The table lists refractive index, band gap and maximum zone-centre phonon frequency without LO shift for 9 crystals that contain sodium, calculated with r2SCAN in the unnamed plane-wave code.

```json
[
  {"crystal": "NaSnP", "structure": "P6_3mc", "long-wavelength refractive index": 3.0, "band gap (eV)": 0.876, "max. phonon at Γ, no LO shift (cm⁻¹)": 323.57},
  {"crystal": "Na4HgP2", "structure": "R-3m", "long-wavelength refractive index": 2.3, "band gap (eV)": 1.249, "max. phonon at Γ, no LO shift (cm⁻¹)": 342.05},
  {"crystal": "NaMgAs", "structure": "P4/nmm", "long-wavelength refractive index": 2.6, "band gap (eV)": 1.698, "max. phonon at Γ, no LO shift (cm⁻¹)": 315.64},
  {"crystal": "K2Na2GeSe4", "structure": "Fddd", "long-wavelength refractive index": 2.0, "band gap (eV)": 2.036, "max. phonon at Γ, no LO shift (cm⁻¹)": 288.13},
  {"crystal": "NaInS2", "structure": "Pna2_1", "long-wavelength refractive index": 2.0, "band gap (eV)": 2.612, "max. phonon at Γ, no LO shift (cm⁻¹)": 346.34},
  {"crystal": "NaMg2AlTe4", "structure": "I-42m", "long-wavelength refractive index": 2.2, "band gap (eV)": 2.871, "max. phonon at Γ, no LO shift (cm⁻¹)": 309.47},
  {"crystal": "Na3VO4", "structure": "I-42m", "long-wavelength refractive index": 1.6, "band gap (eV)": 4.326, "max. phonon at Γ, no LO shift (cm⁻¹)": 836.59},
  {"crystal": "NaAlO2", "structure": "R-3m", "long-wavelength refractive index": 1.7, "band gap (eV)": 5.902, "max. phonon at Γ, no LO shift (cm⁻¹)": 681.65},
  {"crystal": "NaBF4", "structure": "Cmcm", "long-wavelength refractive index": 1.3, "band gap (eV)": 9.113, "max. phonon at Γ, no LO shift (cm⁻¹)": 1103.64}
]
```

Crystals with a larger band gap mostly have a lower refractive index, with some exceptions. One exception: the band gap of NaMg2AlTe4 is larger than that of K2Na2GeSe4, 2.871 eV against 2.036 eV, yet its refractive index, 2.2, is higher than 2.0. Refractive index spans from 1.3 for NaBF4 to 3.0 for NaSnP.